## Calculated substitution energy and density of states near the Fermi level for point defects in crystals that contain platinum

In the following table, 8 point defects in crystals that contain platinum are compared by their substitution energy and density of states near the Fermi level. These values come from calculations with r2SCAN+D3(BJ) in GPAW 26.7.0.

```
crystal    crystal structure                      defect  substitution energy (eV)  DOS within 0.4 eV of the Fermi level (states/eV per atom)
PtSnSe3S                P3m1  Br-doped, cell of 24 atoms                      0.13                                                       0.15
ZrPtSe2S2               P3m1  Br-doped, cell of 24 atoms                      0.30                                                       0.21
Pt4Se5S3                P3m1   I-doped, cell of 36 atoms                      1.02                                                       0.24
Pt2SnSe6               P-3m1  Sb-doped, cell of 36 atoms                      0.32                                                       0.16
PtTeSe                  P3m1  Al-doped, cell of 27 atoms                     -0.33                                                       0.27
PtSeS                  P-3m1  Ga-doped, cell of 24 atoms                     -0.29                                                       0.19
Pt3Se4S2                P3m1  Cl-doped, cell of 36 atoms                      0.42                                                       0.20
PtSe2              CdI2 type  In-doped, cell of 27 atoms                      0.14                                                       0.21
```

Among these crystals, the density of states near the Fermi level is highest for Al-doped PtTeSe (0.27 states/eV per atom) and lowest for Br-doped PtSnSe3S (0.15 states/eV per atom). For this set of crystals, the density of states near the Fermi level does not follow the substitution energy in any obvious way. Each defect is treated as neutral, and its energy is calculated for atoms exchanged with the pure elements.